Below you'll find volume per atom and bulk modulus for 12 crystals that contain gallium. These are calculated values. I used UPET 0.3.1 with PET-OMat-S.

| crystal | structure | volume per atom (Å³) | bulk modulus (GPa) |
|---|---|---|---|
| GaIn2As2P | P3m1 | 26.6 | 54.07 |
| Ga5InSb2AsP3 | Pm | 25.1 | 57.04 |
| AlGa5As6 | Pm | 23.8 | 60.51 |
| AlGa2In3P6 | P3m1 | 23.6 | 66.66 |
| SrLi2Ga2 | I4/mmm | 22.4 | 32.26 |
| Ga4Au | Ccce | 19.3 | 58.51 |
| AlGaS3 | R3c | 18.1 | 89.31 |
| Ta6AlGa | Pm-3 | 17.6 | 179.64 |
| TaNbGa6 | Cmme | 16.1 | 124.42 |
| TaNbGaCo3 | P-6m2 | 13.3 | 196.39 |
| Sc5GaN6 | P-62m | 13.3 | 160.83 |
| Ga3Ni9C | P4/mmm | 11.2 | 181.91 |

If you sort by volume per atom, the bulk modulus mostly drops as you go. A larger volume per atom tends to mean a lower bulk modulus. It doesn't hold for every pair. Ga5InSb2AsP3 has a volume per atom of 25.1 Å³ and SrLi2Ga2 one of 22.4 Å³. Still, the bulk modulus of Ga5InSb2AsP3 (57.04 GPa) is higher than that of SrLi2Ga2 (32.26 GPa).

Likewise for AlGa2In3P6 and Ga4Au. For AlGa2In3P6 the volume per atom is 23.6 Å³, for Ga4Au it is 19.3 Å³. So AlGa2In3P6 has the larger volume per atom. But the bulk modulus of AlGa2In3P6 (66.66 GPa) is higher than that of Ga4Au (58.51 GPa). Of these crystals, 3 contain tantalum. Their mean bulk modulus is 166.82 GPa, against 84.57 GPa for the rest. TaNbGaCo3 has the highest bulk modulus, at 196.39 GPa. SrLi2Ga2 has the lowest, at 32.26 GPa.